Crystals of 5 elements: band gaps

The table lists the band gaps of 10 crystals of 5 elements, calculated with SCAN in VASP. The crystal structures were relaxed beforehand with PBE, a different method from the one used for these values. The mean atomic mass follows from the chemical formula alone and did not need any calculation.

```
crystal                 mean atomic mass (u)  band gap (eV)
Cs2AgAuI3Cl3 (Fmm2)                    105.8           1.13
Al2GaIn3AsP5 (Cm)                       58.2           1.27
Sn2Pb2TeSe2S (P4/mmm)                  121.2           0.00
RbSrLaMoO6 (F-43m)                      50.4           2.21
Mn2CoCuGeSn (P-6m2)                     70.6           0.00
Ti2TaNbAl4Ru8 (I4/mmm)                  80.4           0.00
NaLiTaNbO6 (R3)                         40.0           3.60
BaNaZrBiO6 (F-43m)                      55.7           1.52
TaSi2Ge2PbC2 (P2)                       76.7           0.00
BaSrHfTiO6 (Pmmm)                       54.7           2.69
```

For the 4 crystals that contain oxygen, the band gap averages 2.50 eV. The other crystals average 0.40 eV. On the whole, the mean atomic mass is lower where the band gap is larger. Compare Cs2AgAuI3Cl3 with Mn2CoCuGeSn. The band gap of Cs2AgAuI3Cl3 is larger (1.13 eV against 0.00 eV), while its mean atomic mass is higher (105.8 u against 70.6 u). Keep in mind that some of these crystals exist only on paper. Whether each of them can be made is not something these calculations tell us.